# Elastic constant C44 and transverse speed of sound of crystals of space group P-3m1 that contain platinum

The table lists elastic constant C44 and transverse speed of sound for 9 crystals of space group P-3m1 that contain platinum, calculated with PET-OMat-S in UPET.

| crystal | C44 (GPa) | transverse speed of sound (km/s) |
|---|---|---|
| AuPtSn2 | 25.4 | 1.344 |
| CuAu2Pt3Sn6 | 29.7 | 1.396 |
| CuPtSn2 | 38.0 | 1.500 |
| NiPtTe2 | 21.5 | 1.570 |
| PdPtSn2 | 50.6 | 1.747 |
| CoPt2Si6 | 22.6 | 2.094 |
| Al6Co3AgPt2 | 39.1 | 2.224 |
| PtRu4 | 63.2 | 2.811 |
| Co2Ni9Pt | 78.5 | 2.989 |

The transverse speed of sound and the elastic constant C44 tend to rise together: a higher transverse speed of sound usually comes with a higher elastic constant C44. An exception appears with CoPt2Si6 (transverse speed of sound 2.094 km/s, elastic constant C44 22.6 GPa) and CuPtSn2 (transverse speed of sound 1.500 km/s, elastic constant C44 38.0 GPa): the crystal with the higher transverse speed of sound, CoPt2Si6, has the lower elastic constant C44.